Here are calculated values for 9 crystals of space group P2/m that contain selenium, covering density, mean nearest-neighbour distance and formation energy, obtained with rev-vdW-DF2 using VASP 6.6.1. The mean atomic mass does not depend on the calculations at all, as it is fixed by the formula.

```
crystal     density (g/cm³)  mean nearest-neighbour distance (Å)  formation energy (eV/atom)  mean atomic mass (u)
TiSnSe4                5.53                                2.608                      -0.687                 80.41
WGeSe4                 7.05                                2.546                      -0.236                 95.39
ZrSeS                  4.69                                2.610                      -1.536                 67.42
HfPdSe4                7.33                                2.588                      -0.741                100.13
VMoSn2Se8              6.05                                2.560                      -0.392                 84.67
Zr2TiMoSe8             5.85                                2.598                      -1.033                 79.84
PdSnSe4                6.65                                2.590                      -0.326                 90.17
ZrTiSe4                5.42                                2.598                      -1.242                 75.83
ZrMoSe4                6.33                                2.600                      -0.841                 83.84
```

The formation energy is highest for WGeSe4, at -0.236 eV/atom, and lowest for ZrSeS, at -1.536 eV/atom. Crystals with a higher mean atomic mass tend to have a higher formation energy as well, though the trend is not strict. The trend breaks for HfPdSe4 relative to VMoSn2Se8, where a higher mean atomic mass (100.13 u rather than 84.67 u) comes with a formation energy that is lower, namely -0.741 eV/atom rather than -0.392 eV/atom.